Below are calculated density of states near the Fermi level, formation energy, density and mean nearest-neighbour distance for 9 crystals that contain cadmium. Method: PBEsol, program: VASP.

```
crystal             DOS within 0.2 eV of the Fermi level (states/eV per atom)  formation energy (eV/atom)  density (g/cm³)  mean nearest-neighbour distance (Å)
MgSc6CdC2 (Fm-3m)                                                       1.365                       −0.41             3.81                                2.461
Sc6CdB2Sb (P4/mmm)                                                      0.749                       −0.48             4.44                                2.491
NaCd (Pmmn)                                                             0.388                        0.00             4.67                                3.137
MgCdCu2O4 (R3m)                                                         0.702                       −1.10             5.48                                1.979
MgCdCu2O4 (P3m1)                                                        0.487                       −1.14             5.67                                1.996
ZnCdSi (Fmmm)                                                           0.432                        0.29             6.47                                2.630
Cd3TeSe2 (Immm)                                                         0.257                       −0.38             7.18                                2.808
CdTe (NiAs type)                                                        0.221                       −0.23             7.26                                3.016
Al2CdPt (P-3m1)                                                         0.515                       −0.41             7.63                                2.566
```

ZnCdSi has the highest formation energy in the table at 0.29 eV/atom, and MgCdCu2O4 (P3m1) the lowest at −1.14 eV/atom. As a rule, though with exceptions, the mean nearest-neighbour distance is larger where the formation energy is higher. Compare ZnCdSi and CdTe: ZnCdSi has a formation energy of 0.29 eV/atom and CdTe one of −0.23 eV/atom, so ZnCdSi has the higher formation energy. Its mean nearest-neighbour distance is smaller, though: 2.630 Å for ZnCdSi, 3.016 Å for CdTe. For the 3 crystals that contain magnesium, the formation energy averages −0.88 eV/atom. The others average −0.20 eV/atom.